The table below lists the elastic constant C33 and formation energy of 9 crystals that contain hydrogen, calculated with PET-MAD-S 1.6 in UPET.

| crystal | structure | C33 (GPa) | formation energy (eV/atom) |
|---|---|---|---|
| LaH2F | P4/mmm | 209 | -1.6343 |
| Sr2PH | P4/mmm | 101 | -0.9810 |
| Li4AsH | I4_1/a | 72 | -0.6039 |
| LiAgH3 | R3c | 69 | 0.1083 |
| Li2HCl | R-3m | 65 | -1.1736 |
| Na3SiH7 | P4/mbm | 59 | -0.1363 |
| BaAsH | R3m | 47 | -0.9158 |
| Cs2HBr | P4/mmm | 36 | -1.1758 |
| KHBr2 | I4/mcm | 17 | -1.2365 |

Knowing the elastic constant C33 of a crystal in this table gives no clear indication of its formation energy.